Crystals of space group P-1 that contain fluorine and their density, volume per atom and band gap

Calculations with rVV10, carried out in the unnamed plane-wave code, yielded the density, volume per atom and band gap of the 11 crystals of space group P-1 that contain fluorine shown in the table.

```
crystal,density (g/cm³),volume per atom (Å³),band gap (eV)
PbH22C16Br6N2F2,2.64,12.4,0.8
SnH22C16Br6N2F2,2.42,12.3,1.7
AsH2C8SF3,2.31,12.6,1.0
SiH22C16Br6N2F2,2.26,11.8,2.1
C4S3F4,2.13,15.6,1.8
H2C10SO2F4,1.99,11.5,2.6
PH20C20S12O4F6,1.92,11.7,0.0
H2C8SNF3,1.91,11.7,2.2
PH2C8OF3,1.90,11.8,1.4
H11C23S2O2F5,1.76,10.5,1.6
H6C14SN2OF2,1.68,10.9,0.2
```

In the present data, the density and the band gap are not related in any evident way. Although the density is almost equal for PH20C20S12O4F6 (1.92 g/cm³) and PH2C8OF3 (1.90 g/cm³), the band gap differs markedly, being 0.0 eV and 1.4 eV respectively. With 2.6 eV, the band gap of H2C10SO2F4 is the largest in the table. That of PH20C20S12O4F6, 0.0 eV, is the smallest.